I calculated the band gaps for 9 crystals of 5 elements with r2SCAN0, using VASP 6.6.1, and list the results below. Structural relaxation was done separately, with r2SCAN, before these runs. The mean atomic mass needs no calculation. I derived it from the formula of each crystal.

| crystal | structure | band gap (eV) | mean atomic mass (u) |
|---|---|---|---|
| Cd3HgTeSeS2 | Amm2 | 1.6 | 101 |
| BaNaTiBiO6 | F-43m | 3.2 | 51 |
| Cu2HgSnSeS3 | Cm | 1.4 | 78 |
| Ga2CuAgTe3Se | Pc | 1.2 | 97 |
| Ca2AgAu3Si2S8 | P2 | 2.8 | 68 |
| MgHgGePbAs4 | I-4 | 0.3 | 101 |
| LuScAlInO6 | R3 | 6.5 | 46 |
| Cd2Ag4GeSnS8 | Pm | 2.5 | 69 |
| CaAgAuSiS4 | C2 | 2.6 | 63 |

The band gap ranges from 0.3 eV for MgHgGePbAs4 to 6.5 eV for LuScAlInO6. Where the band gap is larger, the mean atomic mass tends to be lower. Cd3HgTeSeS2 and Ga2CuAgTe3Se go against this: Cd3HgTeSeS2 has the larger band gap of the two (1.6 eV against 1.2 eV), yet its mean atomic mass is higher (101 u against 97 u). I find a mean band gap of 1.1 eV for the 3 crystals that contain mercury and of 3.1 eV for the remainder.